Below are 7 point defects in crystals that contain niobium with their maximum gap near the Fermi level and maximum atomic spin moment, as calculated in VASP with PBEsol.

| crystal | crystal structure | defect | max. gap near the Fermi level (eV) | max. spin moment of an atom (μB) |
|---|---|---|---|---|
| Y2TaNbO8 | C2 | Nb vacancy, cell of 47 atoms | 2.84 | 0.9 |
| LaNbO4 | C2/c | N-doped, cell of 24 atoms | 2.46 | 0.5 |
| ScNbO4 | P2/c | Sc-on-Nb antisite, cell of 24 atoms | 3.37 | 0.3 |
| Nb4Ag2O11 | R3c | N-doped, cell of 34 atoms | 1.85 | 0.3 |
| NbGaO4 | C2/m | 25% Zn | 3.23 | 0.2 |
| LaYNb2O8 | C2 | Ti-doped, cell of 24 atoms | 3.45 | 0.1 |
| LiNbO3 | R-3 | Zr-doped, cell of 40 atoms | 3.87 | 0.1 |

On the whole, the maximum gap near the Fermi level and the maximum atomic spin moment move in opposite directions: a larger maximum gap near the Fermi level tends to come with a smaller maximum atomic spin moment. The trend breaks for the Nb vacancy in Y2TaNbO8 and N-doped Nb4Ag2O11. The Nb vacancy in Y2TaNbO8 has a maximum gap near the Fermi level of 2.84 eV and N-doped Nb4Ag2O11 one of 1.85 eV, yet the maximum atomic spin moment is 0.9 μB for the Nb vacancy in Y2TaNbO8 and 0.3 μB for N-doped Nb4Ag2O11, so larger for the Nb vacancy in Y2TaNbO8. The maximum gap near the Fermi level ranges from 1.85 eV for N-doped Nb4Ag2O11 up to 3.87 eV for Zr-doped LiNbO3.